Here we compare 15 crystals that contain sodium. For each, the table gives the Drude plasma energy, density and c-axis product of resistivity and mean free path. These were calculated with PBEsol, using the unnamed code.

```
crystal  structure  Drude plasma energy (eV)  density (g/cm³)  c-axis product of resistivity and mean free path (×10⁻¹⁶ Ω m²)
Na2Li       I4/mcm                     5.516            0.923                                                           12.77
NaMgGe      P4/nmm                     3.985            2.844                                                           59.18
NaCu2       P6/mmm                     6.454            4.771                                                           20.88
Na2In       I4/mcm                     5.596            2.865                                                            7.94
NaTiSe2       R-3m                     2.697            4.686                                                          164.00
NaSiSn      P4/nmm                     5.244            3.598                                                          169.85
NaAlGe      P4/nmm                     1.899            3.221                                                          473.08
Na2Zn       I4/mcm                     5.291            2.390                                                            8.89
NaZnGe      P4/nmm                     4.965            4.485                                                           47.64
NaTiS2        R-3m                     3.430            3.204                                                          163.77
NaAu2       P6/mmm                     7.300           12.417                                                            9.09
Na2PdH2     I4/mmm                     2.507            3.674                                                          563.25
NaCdSi      P4/nmm                     4.598            4.027                                                           42.68
NaTiO2        R-3m                     3.876            4.130                                                          203.00
NaIn2     P6_3/mmc                     5.765            5.426                                                            8.68
```

Of all crystals in the table, Na2PdH2 has the largest c-axis product of resistivity and mean free path, at 563.25 ×10⁻¹⁶ Ω m². The smallest c-axis product of resistivity and mean free path belongs to Na2In, at 7.94 ×10⁻¹⁶ Ω m². A higher Drude plasma energy usually means a smaller c-axis product of resistivity and mean free path in this table. The link is a tendency, not an exact one. NaCu2 and Na2Zn do not fit the tendency. NaCu2 has a higher Drude plasma energy (6.454 eV, against 5.291 eV for Na2Zn). Its c-axis product of resistivity and mean free path is larger all the same (20.88 ×10⁻¹⁶ Ω m², against 8.89 ×10⁻¹⁶ Ω m²).